Calculated elastic constant C11 and volume per atom for crystals of space group R-3m

Calculations with rigid-ion Morse in LAMMPS 22 Jul 2025 gave the elastic constant C11 and volume per atom of the 11 crystals of space group R-3m listed here.

| crystal | C11 (GPa) | volume per atom (Å³) |
|---|---|---|
| Zr4GeO10 | 451.23 | 10.6 |
| NiO | 348.30 | 9.2 |
| Mg3ZnSi2O8 | 323.37 | 9.6 |
| Mg3Zn2O5 | 320.45 | 9.3 |
| Mg2ScAl3O8 | 307.32 | 10.1 |
| Mg3ZnGe2O8 | 298.39 | 10.3 |
| Mg3ZnSn2O8 | 249.64 | 11.5 |
| Mn3Co2O5 | 246.90 | 10.4 |
| CuScO2 | 226.49 | 12.7 |
| TiSiO4 | 160.22 | 20.0 |
| SrCaO2 | 158.84 | 15.2 |

The calculated elastic constant C11 was highest for Zr4GeO10 (451.23 GPa) and lowest for SrCaO2 (158.84 GPa). A higher elastic constant C11 generally went together with a smaller volume per atom. Against this tendency, the volume per atom of Zr4GeO10 (10.6 Å³) was larger than that of Mg3Zn2O5 (9.3 Å³), even though its elastic constant C11 was higher (451.23 GPa against 320.45 GPa). A similar elastic constant C11 did not mean a similar volume per atom: TiSiO4 and SrCaO2 had 160.22 GPa and 158.84 GPa, yet 20.0 Å³ and 15.2 Å³.